# Crystals that contain oxygen compared by formation energy, volume per atom and maximum atomic spin moment

For 10 crystals that contain oxygen, the table gives the formation energy, volume per atom and maximum atomic spin moment as calculated with PBE+U in VASP.

| crystal | structure | formation energy (eV/atom) | volume per atom (Å³) | max. spin moment of an atom (μB) |
|---|---|---|---|---|
| LaLuCr2O6 | Pmc2_1 | -3.203 | 11.7 | 2.88 |
| RbTi3CrO8 | Cm | -3.133 | 12.2 | 2.93 |
| Mg3MnSi2O8 | P2_1/c | -3.063 | 11.0 | 4.62 |
| RbVSi3O9 | P-6c2 | -2.906 | 13.9 | 0.00 |
| NbVSbO6 | P-1 | -2.502 | 12.8 | 1.04 |
| Ba3Co2MoO9 | P6_3/mmc | -2.366 | 12.9 | 0.00 |
| CsVZnO4 | Pna2_1 | -2.278 | 19.4 | 0.00 |
| Zn2In2Co2O7 | P6_3/mmc | -1.645 | 13.2 | 2.71 |
| Rb4Fe3O6 | C2/m | -1.571 | 20.4 | 3.46 |
| Cs2Rb3Fe3O6 | I-42d | -1.561 | 21.8 | 4.11 |

Across the table, the maximum atomic spin moment and the volume per atom vary without a clear pattern between them.